The ionisation energy, band gap and effective electron mass of 6 sheets that contain indium were obtained from LDA calculations performed with SIESTA and are collected in the table. The geometries used were obtained from a preceding relaxation with r2SCAN+D3(BJ).

```
crystal,form,ionisation energy (eV),band gap (eV),electron mass (mₑ)
In2Se3,2 layers,5.6,0.8,0.147
InTe,2 layers,5.1,0.9,0.120
GaInSe2,2 layers,5.9,1.0,0.139
In2SeS,2 layers,5.9,1.1,0.174
InSe,4 layers,5.6,1.3,0.292
In2TeSe,single layer,5.8,1.4,0.157
```

The effective electron mass ranges from 0.120 mₑ for InTe to 0.292 mₑ for InSe. The effective electron mass and the band gap are found to rise together in most cases. In2Se3 goes against this: its effective electron mass is larger than that of InTe (0.147 mₑ against 0.120 mₑ), yet its band gap is smaller (0.8 eV against 0.9 eV).